A table of lattice parameter a, elastic constant C13 and shear modulus for crystals of space group P-4m2 that contain manganese

Below you will find 17 crystals of space group P-4m2 that contain manganese. Their lattice parameter a, elastic constant C13 and shear modulus were calculated with PET-OMat-S, and UPET 0.3.1 was the program used.

```
crystal,a (Å),C13 (GPa),shear modulus (GPa)
TiV3Mn8,4.67,170.22,59.48
Mn4Co2SiSn,4.06,167.81,85.13
MnFeCo2Ni4,3.56,149.43,85.69
MnCoNi3Pt3,3.73,138.31,82.51
MnFeNi4Pt2,3.69,110.52,89.36
Mn3Co3Sn2,3.80,104.11,46.86
Mn3In2Co3,3.85,97.38,35.80
MnAl2ReGe2,4.03,82.34,56.04
Mn3FeNi3Pt,3.64,64.66,71.54
MnAl2ReSn2,4.22,60.18,51.18
Y2MnIrPb2,4.45,53.89,27.36
Y2MnNiPb2,4.46,51.80,29.78
Ce4MnFe3Si4,4.08,45.91,28.04
Mn3Fe2Pt3,3.74,44.80,70.30
MnAl2RePb2,4.33,39.65,40.57
Mn3Co3Ni2N2,3.71,32.96,78.86
MnHgTe2,4.62,31.49,11.82
```

One trend stands out: when the lattice parameter a is larger, the shear modulus is in most cases lower. Not every pair follows it. Compare TiV3Mn8 and Ce4MnFe3Si4: the lattice parameter a of TiV3Mn8 is 4.67 Å, that of Ce4MnFe3Si4 is 4.08 Å, but for the shear modulus we find 59.48 GPa for TiV3Mn8 and 28.04 GPa for Ce4MnFe3Si4, so the shear modulus of TiV3Mn8 is higher. Consider the series MnAl2ReGe2 4.03 Å, MnAl2ReSn2 4.22 Å, MnAl2RePb2 4.33 Å. From one crystal to the next, a single element is replaced by the one below it in the same group, and each time the lattice parameter a increases.